Here are 17 crystals of three elements with their density, volume per atom and minimum direct gap. The values come from LDA calculations run in VASP. The mean atomic mass isn't a calculated result. It follows directly from the formula.

<table>
<tr><th>crystal</th><th>density (g/cm³)</th><th>volume per atom (Å³)</th><th>minimum direct gap (eV)</th><th>mean atomic mass (u)</th></tr>
<tr><td>Li7TaO6 (R3)</td><td>4.38</td><td>8.808</td><td>4.739</td><td>23.25</td></tr>
<tr><td>Si2GeN4 (P2_1/m)</td><td>4.02</td><td>10.905</td><td>3.937</td><td>26.40</td></tr>
<tr><td>YAlO3 (R-3c)</td><td>5.55</td><td>9.798</td><td>5.113</td><td>32.78</td></tr>
<tr><td>SrMg2N2 (P-3m1)</td><td>3.95</td><td>13.816</td><td>2.034</td><td>32.85</td></tr>
<tr><td>YAlN2 (I4_1/amd)</td><td>5.20</td><td>11.479</td><td>0.997</td><td>35.98</td></tr>
<tr><td>K2TeCl6 (Fm-3m)</td><td>2.97</td><td>26.033</td><td>2.513</td><td>46.50</td></tr>
<tr><td>Na2ICl (R-3m)</td><td>3.40</td><td>25.456</td><td>2.955</td><td>52.08</td></tr>
<tr><td>HfTiC2 (P6_3mc)</td><td>7.78</td><td>13.364</td><td>0.512</td><td>62.59</td></tr>
<tr><td>SrHfO3 (I4/mcm)</td><td>7.96</td><td>13.102</td><td>4.107</td><td>62.82</td></tr>
<tr><td>BaSrO2 (R-3m)</td><td>5.79</td><td>18.414</td><td>2.294</td><td>64.24</td></tr>
<tr><td>MgCdSe2 (P-4m2)</td><td>4.64</td><td>26.337</td><td>1.407</td><td>73.66</td></tr>
<tr><td>ScInSe2 (I4/mcm)</td><td>5.28</td><td>24.989</td><td>0.382</td><td>79.43</td></tr>
<tr><td>BaSnS2 (P2_1/c)</td><td>4.86</td><td>27.320</td><td>1.724</td><td>80.04</td></tr>
<tr><td>Ga2TeSe (R3m)</td><td>5.49</td><td>26.162</td><td>0.245</td><td>86.50</td></tr>
<tr><td>CdPbS2 (R3m)</td><td>5.63</td><td>28.284</td><td>1.662</td><td>95.93</td></tr>
<tr><td>Sr2FeI6 (Fm-3m)</td><td>5.80</td><td>31.559</td><td>0.393</td><td>110.28</td></tr>
<tr><td>MgHgTe2 (R3m)</td><td>6.04</td><td>33.023</td><td>0.259</td><td>120.02</td></tr>
</table>

Of all the crystals listed, MgHgTe2 has the largest volume per atom and Li7TaO6 the smallest volume per atom: 33.023 Å³ and 8.808 Å³, respectively. As a rule, a larger volume per atom goes along with a higher mean atomic mass in this table, though it doesn't hold for every pair. It doesn't hold for K2TeCl6 and SrHfO3. With 26.033 Å³ against 13.102 Å³, K2TeCl6 has the larger volume per atom of the two, yet its mean atomic mass (46.50 u) is lower than that of SrHfO3 (62.82 u). Taking the 4 crystals that contain oxygen as one group, their mean volume per atom is 12.530 Å³, while the other crystals average 22.979 Å³.